# Crystals that contain rhenium: densities

Below you'll find 11 crystals that contain rhenium with their densities. These are calculated values. The method was LDA, run in VASP. The mean atomic mass column comes straight from the formula, not from any calculation.

| crystal | density (g/cm³) | mean atomic mass (u) |
|---|---|---|
| ReMo2O9 (P-3m1) | 5.4 | 44 |
| ReW2O9 (P-3m1) | 7.2 | 58 |
| Re2WO9 (P-3m1) | 7.3 | 58 |
| Re2SeS3 (Cm) | 8.5 | 91 |
| ReSeS (P6_3mc) | 9.3 | 99 |
| Re2Se3S (P3m1) | 9.8 | 107 |
| V2AlRe (Heusler) | 9.8 | 79 |
| ScTaV2Re2 (Imm2) | 12.6 | 117 |
| AlRe2B2 (Cmmm) | 13.4 | 84 |
| Re2B (I4/mcm) | 18.7 | 128 |
| Re3B (Cmcm) | 19.5 | 142 |

Crystals with a higher mean atomic mass mostly have a higher density as well. It is a tendency, not a strict rule. Re2Se3S and AlRe2B2 go against this. Re2Se3S has the higher mean atomic mass, 107 u against 84 u. Yet its density is lower, 9.8 g/cm³ against 13.4 g/cm³. Why is Re2Se3S less dense than AlRe2B2, although its atoms are heavier? The volume per atom explains it fully. For Re2Se3S it is 18.1 Å³, and for AlRe2B2 it is 10.4 Å³. Density is mean atomic mass over volume per atom, so the larger volume more than offsets the larger mass. Re2SeS3 and V2AlRe also go against the tendency. With 91 u against 79 u, Re2SeS3 has the higher mean atomic mass. Its density of 8.5 g/cm³ is still lower than the 9.8 g/cm³ of V2AlRe. Re2SeS3 has the heavier atoms, yet it is the less dense of the two. Its atoms take up more room. The volume per atom is 17.8 Å³ for Re2SeS3 and 13.3 Å³ for V2AlRe. Density is mean atomic mass over volume per atom, so the larger volume decides it. Split the table by whether the crystals contain boron. The 3 that do average 17.2 g/cm³ in density, the others 8.7 g/cm³. With LDA, volumes usually come out slightly too small. The densities come out slightly too high as a result.